### Density and elastic constant C11 across crystals of space group P4/mmm that contain gold

Each of the 9 crystals of space group P4/mmm that contain gold below appears with its density and elastic constant C11. The values come from calculations with PET-OMat-S in UPET.

| crystal | density (g/cm³) | C11 (GPa) |
|---|---|---|
| Ti2AuPt | 12.5 | 216.7 |
| Mn2NiAu | 10.6 | 182.4 |
| InCuAu2 | 13.6 | 128.4 |
| BaGa4Au3 | 9.3 | 100.2 |
| Zn2CrAu | 10.3 | 89.1 |
| InAu | 12.1 | 72.0 |
| K2InAuI6 | 4.5 | 37.8 |
| Rb2InAuI6 | 4.9 | 36.9 |
| Cs2InAuI6 | 5.2 | 35.1 |

Ti2AuPt has the highest elastic constant C11 in the table, 216.7 GPa, and Cs2InAuI6 the lowest, 35.1 GPa. On the whole, the density grows with the elastic constant C11: where the elastic constant C11 is higher, the density is mostly higher too. One exception involves BaGa4Au3 and InAu. Although BaGa4Au3 has the higher elastic constant C11, with 100.2 GPa against 72.0 GPa, its density of 9.3 g/cm³ is lower than that of InAu, 12.1 g/cm³. Averaged over the 3 crystals that contain iodine, the elastic constant C11 comes to 36.6 GPa, compared with 131.5 GPa for the rest.